To get a feel for how such data can be read, we start from a table of 13 crystals of three elements. Their minimum direct gaps were calculated with LDA in Elk 10.4.9. The structures used here were not relaxed with the same method but had been relaxed beforehand with r2SCAN. The mean atomic mass in the table is not a result of the calculations. It follows directly from the chemical formula.

```json
[
  {"crystal": "YScO3 (R-3)", "mean atomic mass (u)": 36.4, "minimum direct gap (eV)": 4.4},
  {"crystal": "AlBN2 (R3m)", "mean atomic mass (u)": 16.5, "minimum direct gap (eV)": 3.9},
  {"crystal": "Hf3SiO8 (Immm)", "mean atomic mass (u)": 57.6, "minimum direct gap (eV)": 2.6},
  {"crystal": "Na3ClO (Pm-3m)", "mean atomic mass (u)": 24.1, "minimum direct gap (eV)": 2.0},
  {"crystal": "Sr4Te3S (Pm-3m)", "mean atomic mass (u)": 95.7, "minimum direct gap (eV)": 1.8},
  {"crystal": "TiPtSi (half-Heusler)", "mean atomic mass (u)": 90.3, "minimum direct gap (eV)": 1.7},
  {"crystal": "TaTlPt (half-Heusler)", "mean atomic mass (u)": 193.5, "minimum direct gap (eV)": 1.0},
  {"crystal": "CdPbSe2 (P-4m2)", "mean atomic mass (u)": 119.4, "minimum direct gap (eV)": 1.0},
  {"crystal": "GaInO3 (R3m)", "mean atomic mass (u)": 46.5, "minimum direct gap (eV)": 0.7},
  {"crystal": "Tl3AsSe3 (R3m)", "mean atomic mass (u)": 132.1, "minimum direct gap (eV)": 0.7},
  {"crystal": "NbInPt (half-Heusler)", "mean atomic mass (u)": 134.3, "minimum direct gap (eV)": 0.5},
  {"crystal": "Pb3Te2Se (I4/mmm)", "mean atomic mass (u)": 159.3, "minimum direct gap (eV)": 0.4},
  {"crystal": "Ge3Te2Se (I4/mmm)", "mean atomic mass (u)": 92.0, "minimum direct gap (eV)": 0.2}
]
```

In most cases, the crystal with the larger minimum direct gap of a pair is also the one whose mean atomic mass is lower, so one property tends to fall as the other rises. The comparison of TaTlPt with Ge3Te2Se goes against the trend. Although TaTlPt has the larger minimum direct gap of the two, 1.0 eV rather than 0.2 eV, its mean atomic mass is higher: 193.5 u against 92.0 u. We see the same kind of exception when we compare Sr4Te3S with GaInO3. The minimum direct gap of Sr4Te3S is larger, 1.8 eV rather than 0.7 eV, but its mean atomic mass is higher, with 95.7 u for Sr4Te3S and 46.5 u for GaInO3.